Calculated data: formation energy, minimum optical phonon frequency, elastic constant C11 and Young's modulus of 17 crystals of four elements. Method: SevenNet-l3i5+D3(BJ). Program: SevenNet 0.13.0.

| crystal | formation energy (eV/atom) | min. optical phonon at Γ (cm⁻¹) | C11 (GPa) | Young's modulus (GPa) |
|---|---|---|---|---|
| Al4Te2SeS (P3m1) | -0.4793 | 16.55 | 62.3 | 28.7 |
| InBiTeSe2 (R3m) | -0.3744 | 41.68 | 63.1 | 36.7 |
| MnBi2Te2Se2 (R-3m) | -0.3349 | 30.97 | 69.1 | 46.2 |
| SnSb2Te2Se2 (R3m) | -0.2596 | 39.08 | 71.3 | 44.7 |
| AlIn3Sb2P2 (R3m) | -0.0875 | 23.65 | 79.1 | 50.3 |
| K4TaSbO6 (P3) | -1.9661 | 67.60 | 84.0 | 45.4 |
| LaAgSeO (P3m1) | -1.6753 | 39.43 | 88.9 | 33.0 |
| BaSrSO (R3m) | -2.4135 | 83.14 | 89.9 | 78.3 |
| MgZn3HgS5 (R3m) | -0.8433 | 28.60 | 95.9 | 57.4 |
| Zn5TeSe2S2 (I-4m2) | -0.6782 | 39.83 | 101.6 | 60.1 |
| Al2In3As3P2 (R3m) | -0.2897 | 38.16 | 108.0 | 77.3 |
| LuScNi2Sb2 (R3m) | -0.9495 | 80.72 | 174.4 | 111.2 |
| ScGaCu2O4 (P-3m1) | -1.8442 | 49.20 | 203.0 | 127.1 |
| Ba2ZrPbO6 (P4/mmm) | -2.5567 | 68.81 | 255.0 | 191.8 |
| Sc3Zn2AlO8 (R-3m) | -2.8667 | 114.52 | 265.3 | 188.2 |
| Sr2ScNbO6 (P4/mmm) | -3.1040 | -158.98 | 316.8 | 210.1 |
| Sr2ScTaO6 (P4/mmm) | -3.2273 | -52.49 | 334.1 | 222.8 |

Young's modulus and elastic constant C11 tend to rise together. Where the Young's modulus is higher, the elastic constant C11 is mostly higher. Compare MnBi2Te2Se2 with LaAgSeO. MnBi2Te2Se2 has the higher Young's modulus (46.2 GPa against 33.0 GPa), but its elastic constant C11 is lower (69.1 GPa against 88.9 GPa). BaSrSO and Zn5TeSe2S2 do not follow the trend either. The Young's modulus of BaSrSO (78.3 GPa) is higher than that of Zn5TeSe2S2 (60.1 GPa), but the elastic constant C11 of BaSrSO (89.9 GPa) is lower than the elastic constant C11 of Zn5TeSe2S2 (101.6 GPa). The highest Young's modulus is that of Sr2ScTaO6, at 222.8 GPa. The lowest Young's modulus is that of Al4Te2SeS, at 28.7 GPa. Mean Young's modulus: 171.9 GPa for the 5 crystals that contain scandium, 62.5 GPa for the rest.

In this table, an imaginary frequency is given with a minus sign. A structure with one is not stable as it stands.